A table of crystals of space group P-3m1 and their elastic constant C13, elastic constant C44 and Debye temperature

The table below lists the elastic constant C13, elastic constant C44 and Debye temperature of 16 crystals of space group P-3m1. All values were calculated with LDA in SIESTA.

\begin{tabular}{lrrr}
\hline
crystal & C13 (GPa) & C44 (GPa) & elastic Debye temperature (K) \\
\hline
ZnCd2F6 & 120 & 54.83 & 316 \\
Sc2AlN3 & 105 & 161.44 & 952 \\
Ge3SeS2 & 51 & 77.90 & 397 \\
Ni2RuGe6 & 110 & 30.65 & 262 \\
VWN2 & 220 & 301.36 & 725 \\
K2BaS2 & 26 & 19.42 & 245 \\
TaVN2 & 201 & 304.38 & 701 \\
AlIn2As3 & 66 & 42.00 & 251 \\
Pb3Te2Se & 42 & 50.41 & 198 \\
BaAg2S2 & 55 & 13.36 & 225 \\
Pb3SeS2 & 49 & 55.23 & 231 \\
Sc2GaN3 & 109 & 105.18 & 738 \\
Sc2InN3 & 111 & 111.79 & 693 \\
SrMg2Bi2 & 23 & 28.98 & 219 \\
Cd3SeS2 & 68 & 48.09 & 295 \\
Sn3Te2Se & 41 & 54.17 & 242 \\
\hline
\end{tabular}

As a general tendency, the elastic constant C13 is higher where the Debye temperature is higher. Here is one case that does not fit: the Debye temperature is 952 K for Sc2AlN3 and 316 K for ZnCd2F6, while the elastic constant C13 is 105 GPa for Sc2AlN3 and 120 GPa for ZnCd2F6, so Sc2AlN3 has the lower elastic constant C13 of the two.